### Calculated effective electron mass, band gap, volume per atom and formation energy of crystals that contain antimony

The table below gives the effective electron mass, band gap, volume per atom and formation energy for 6 crystals that contain antimony, all of them calculated with PBEsol in the unnamed plane-wave code.

```
crystal      structure  electron mass (mₑ)  band gap (eV)  volume per atom (Å³)  formation energy (eV/atom)
ZrTiCo2Sb2       P-4m2                 1.9          1.001                17.349                      -0.751
Li2YSbTeSe3         Pm                 0.3          0.861                23.685                      -1.084
Na2BiSbTe4        C2/m                 0.1          0.761                31.461                      -0.481
Al4Sb3As         P-43m                 0.2          0.753                27.497                      -0.179
Na4Sb4Se7S         R3m                 0.2          0.624                24.967                      -0.635
Al5In2Sb6As         Cm                 0.1          0.576                29.546                      -0.130
```

The calculated band gap is smallest for Al5In2Sb6As, with 0.576 eV, and largest for ZrTiCo2Sb2, with 1.001 eV. The band gap and the formation energy broadly run against each other in this table. A larger band gap usually comes with a lower formation energy. An exception is ZrTiCo2Sb2: its band gap of 1.001 eV is larger than that of Li2YSbTeSe3 (0.861 eV), but its formation energy is higher, -0.751 eV/atom compared with -1.084 eV/atom.

I note that such calculations cannot tell whether each of these crystals can actually be made, and some exist only as hypothetical structures.